**A table of crystals with the zinc-blende structure with their density and lattice parameter a**

For this exercise, the density and lattice parameter a of 15 crystals with the zinc-blende structure were calculated with MACE-MPA-0, using MACE, and collected in the table below.

| crystal | density (g/cm³) | a (Å) |
|---|---|---|
| TaN | 12.8 | 4.66 |
| TaSn | 8.1 | 6.26 |
| RuGe | 6.9 | 5.51 |
| FeN | 6.0 | 4.26 |
| BSb | 5.9 | 5.30 |
| PbSe | 5.9 | 6.87 |
| CuO | 5.7 | 4.53 |
| ZnO | 5.4 | 4.63 |
| BAs | 5.1 | 4.81 |
| ZnSe | 5.0 | 5.75 |
| TiN | 4.3 | 4.56 |
| SrO | 3.8 | 5.66 |
| BN | 3.4 | 3.64 |
| ScAs | 3.4 | 6.15 |
| BP | 3.0 | 4.53 |

Comparing the columns for density and lattice parameter a revealed no clear tendency in either direction. At one end of the range stood PbSe, with a lattice parameter a of 6.87 Å, the largest lattice parameter a in the table. At the other end stood BN, with 3.64 Å. For the 4 entries that contain nitrogen, the mean lattice parameter a came to 4.28 Å, whereas the other entries gave 5.45 Å. With only one element exchanged for its heavier group partner at each step, the lattice parameter a went up every time: BN 3.64 Å, BP 4.53 Å, BAs 4.81 Å, BSb 5.30 Å.